### Crystals of space group P4/mmm that contain oxygen: degrees of spin polarisation near the Fermi level

For 11 crystals of space group P4/mmm that contain oxygen we compute the degrees of spin polarisation near the Fermi level with PBEsol, using FLEUR, and collect the results in the table below. The crystal structures used here come from an earlier relaxation with PBE. We derive the mean atomic mass from the formula alone, not from the calculations.

| crystal | degree of spin polarisation (%) | mean atomic mass (u) |
|---|---|---|
| CaFeO2 | 61.69 | 32.0 |
| Ba2VSiO6 | 100.00 | 45.0 |
| NbFeSn2O6 | 45.29 | 48.2 |
| Ba2MnNiO6 | 2.22 | 48.4 |
| Ba2VMoO6 | 24.96 | 51.8 |
| Ba2NbFeO6 | 49.48 | 51.9 |
| BaSrRu2O6 | 5.77 | 52.3 |
| SmY2ClO4 | 100.00 | 53.5 |
| Lu2VCrO6 | 29.15 | 54.9 |
| Ba2HfVO6 | 99.56 | 60.0 |
| BaRu2PbO6 | 3.88 | 64.3 |

In this table the mean atomic mass and the degree of spin polarisation near the Fermi level show no clear relation. The mean atomic mass hardly separates NbFeSn2O6 from Ba2MnNiO6 (48.2 u against 48.4 u), but the degree of spin polarisation near the Fermi level does: 45.29 % for NbFeSn2O6, 2.22 % for Ba2MnNiO6.